### Crystals of space group P4_2/mnm that contain fluorine: calculated density, mean nearest-neighbour distance and minimum direct gap

For 6 crystals of space group P4_2/mnm that contain fluorine I calculated the density, mean nearest-neighbour distance and minimum direct gap with r2SCAN, using the unnamed code. The results are in the table.

| crystal | density (g/cm³) | mean nearest-neighbour distance (Å) | minimum direct gap (eV) |
|---|---|---|---|
| CdF2 | 5.46 | 2.213 | 3.572 |
| FeF2 | 4.33 | 1.977 | 1.277 |
| MgF2 | 3.18 | 1.981 | 8.070 |
| Li2TiF6 | 3.08 | 1.901 | 5.107 |
| ZnF2 | 4.96 | 2.017 | 4.278 |
| MnF2 | 3.96 | 2.091 | 3.043 |

Crystals with a larger mean nearest-neighbour distance mostly had a higher density as well. This did not hold for MgF2 compared with FeF2. With a larger mean nearest-neighbour distance of 1.981 Å against 1.977 Å, MgF2 still had a lower density, 3.18 g/cm³ against 4.33 g/cm³. The smallest mean nearest-neighbour distance belonged to Li2TiF6 (1.901 Å) and the largest mean nearest-neighbour distance to CdF2 (2.213 Å).